**Computed electron affinity and minimum direct gap for films that contain selenium**

Calculations with HSE06@PBE in GPAW 26.7.0 give the electron affinity and minimum direct gap of 10 films that contain selenium, collected in the table. All structures had been relaxed with r2SCAN prior to these calculations.

| crystal | crystal structure | film | electron affinity (eV) | minimum direct gap (eV) |
|---|---|---|---|---|
| Pb2TeSe(001) | C2/m | 21.8 Å | 3.473 | 0.875 |
| RuSe2(001) | Pa-3 | 6.0 Å | 4.096 | 1.342 |
| KHgSe(001) | C2/m | 21.7 Å | 2.292 | 1.479 |
| BaSe2(010) | C2/c | 7.2 Å | 2.740 | 1.665 |
| CdSe(110) | zinc blende | 11.0 Å | 4.261 | 1.960 |
| HfSe2(001) | P2_1/c | 6.6 Å | 4.320 | 2.279 |
| MgCd2Te2Se(11-20) | P3m1 | 8.9 Å | 3.541 | 2.433 |
| RbBSe3(001) | P2_1/c | 5.9 Å | 2.664 | 2.599 |
| ZnSe(10-10) | wurtzite | 6.9 Å | 3.492 | 2.880 |
| Sr2SeS(110) | P4/mmm | 6.2 Å | 1.555 | 3.684 |

The largest electron affinity belongs to HfSe2(001) (4.320 eV), the smallest to Sr2SeS(110) (1.555 eV). Knowing the electron affinity of a crystal in this table says little about its minimum direct gap. Although Pb2TeSe(001) and ZnSe(10-10) share almost the same electron affinity (3.473 eV, 3.492 eV), their minimum direct gaps differ clearly, at 0.875 eV and 2.880 eV.